# Table of effective electron mass and band gap for crystals that contain oxygen

For 8 crystals that contain oxygen, the effective electron mass and band gap were calculated with SCAN in VASP 6.6.1 and are given in the table. All calculations use structures relaxed earlier with PBEsol.

| crystal | structure | electron mass (mₑ) | band gap (eV) |
|---|---|---|---|
| CaAsO3 | Fm-3m | 0.2 | 0.426 |
| SiCO4 | P2_1 | 0.6 | 7.031 |
| KLaO2 | P6_3/mmc | 0.6 | 1.544 |
| KLaZr2O6 | P4/mmm | 0.6 | 3.597 |
| SnSiO4 | Pc | 0.6 | 3.135 |
| HfO2 | Pca2_1 | 2.0 | 4.870 |
| YScTaNbO8 | P2 | 2.3 | 4.140 |
| HfVO4 | Pmn2_1 | 2.7 | 0.725 |

The largest band gap in the table belongs to SiCO4 (7.031 eV), the smallest to CaAsO3 (0.426 eV). In this table, band gap and effective electron mass show no clear relation.